Crystals that contain iron: density, net spin moment per atom, degree of spin polarisation near the Fermi level and volume per atom

The 8 crystals that contain iron in the table are listed with their density, net spin moment per atom, degree of spin polarisation near the Fermi level and volume per atom. These were obtained from calculations with PBEsol in SIESTA.

```
crystal     structure  density (g/cm³)  net moment per atom (μB)  degree of spin polarisation (%)  volume per atom (Å³)
Fe2Ni2N          Cmmm            8.064                     1.057                               40                  10.0
Fe2Co3Pt3        P4mm           14.449                     1.445                               40                  12.6
RbScFeN2        P-4m2            3.838                     0.449                               67                  18.5
Fe3Pt          P4/mmm           12.082                     2.172                               64                  12.5
FeCuSe2          P3m1            5.463                     0.945                               40                  21.1
FePb2O3          Immm            9.516                     0.511                               63                  15.1
Mn2FeCu4Pt       Pmm2           10.380                     1.300                               30                  12.3
K2LiFeH6       P4/mmm            2.163                     0.233                               82                  11.3
```

The density ranges from 2.163 g/cm³ for K2LiFeH6 to 14.449 g/cm³ for Fe2Co3Pt3. In most cases, a crystal whose density is higher also has a larger net spin moment per atom. Fe2Co3Pt3 and Fe3Pt run against this tendency. Fe2Co3Pt3 has the higher density, 14.449 g/cm³ against 12.082 g/cm³, but its net spin moment per atom, 1.445 μB, is smaller than the 2.172 μB of Fe3Pt. Calculations of this kind do not show whether all of these crystals can be made. Some of them exist only on paper.